For 6 crystals that contain selenium, the mean nearest-neighbour distance, Fermi velocity and density of states near the Fermi level listed here were obtained from calculations with rev-vdW-DF2, carried out in VASP 6.6.1. The column of mean atomic mass is derived from the chemical formulae rather than from the calculations.

| crystal | mean nearest-neighbour distance (Å) | mean Fermi velocity (×10⁵ m/s) | DOS within 0.2 eV of the Fermi level (states/eV per atom) | mean atomic mass (u) |
|---|---|---|---|---|
| Co2SeS (P4mm) | 2.203 | 2.325 | 1.093 | 57 |
| FeSe (rock salt) | 2.539 | 2.404 | 1.923 | 67 |
| CuSe (P4/nmm) | 2.438 | 4.433 | 0.698 | 71 |
| FeCoTeSe (Pmm2) | 2.334 | 3.234 | 0.546 | 80 |
| GeSe2 (R-3m) | 2.588 | 3.456 | 0.492 | 77 |
| InSe (I4/mmm) | 2.685 | 4.916 | 0.183 | 97 |

At the upper end of the range in mean nearest-neighbour distance stands InSe, with 2.685 Å. At the lower end stands Co2SeS, with 2.203 Å. The mean nearest-neighbour distance generally increases with the Fermi velocity. Where the Fermi velocity is higher, the mean nearest-neighbour distance is for the most part larger too. The tendency does not hold for CuSe and FeSe. With a Fermi velocity of 4.433 ×10⁵ m/s, CuSe lies above FeSe at 2.404 ×10⁵ m/s, yet the mean nearest-neighbour distance of CuSe is smaller, with 2.438 Å against 2.539 Å.